### Maximum atomic spin moment and density of states near the Fermi level of crystals of space group Pmmm

We ran LAK calculations in VASP 6.6.1 on 10 crystals of space group Pmmm, and what you see in the table are the resulting maximum atomic spin moment and density of states near the Fermi level. One thing to keep in mind: the structures were relaxed beforehand with a different method, PBE. The mean atomic mass isn't something we calculated. It follows directly from the formula.

| crystal | max. spin moment of an atom (μB) | DOS within 0.2 eV of the Fermi level (states/eV per atom) | mean atomic mass (u) |
|---|---|---|---|
| MnFePd5Pt | 4.120 | 0.543 | 105 |
| MnCoPd2 | 4.024 | 0.644 | 82 |
| MnFeNi5Pt | 3.790 | 0.355 | 75 |
| MnFeCo5Pt | 3.639 | 0.516 | 75 |
| FeNi2Pt | 3.255 | 0.661 | 92 |
| CoAgRu2 | 2.125 | 0.587 | 92 |
| CoCu2Ag | 2.121 | 0.393 | 73 |
| CoNi2Pt | 2.053 | 0.755 | 93 |
| CoAgW2 | 1.783 | 0.628 | 134 |
| TiAlCoPt | 1.670 | 0.415 | 82 |

For maximum atomic spin moment, the two ends are MnFePd5Pt at 4.120 μB and TiAlCoPt at 1.670 μB. Knowing the mean atomic mass of a crystal in this table doesn't really tell you much about its maximum atomic spin moment. The 4 crystals that contain manganese have a mean maximum atomic spin moment of 3.893 μB, and the rest have one of 2.168 μB.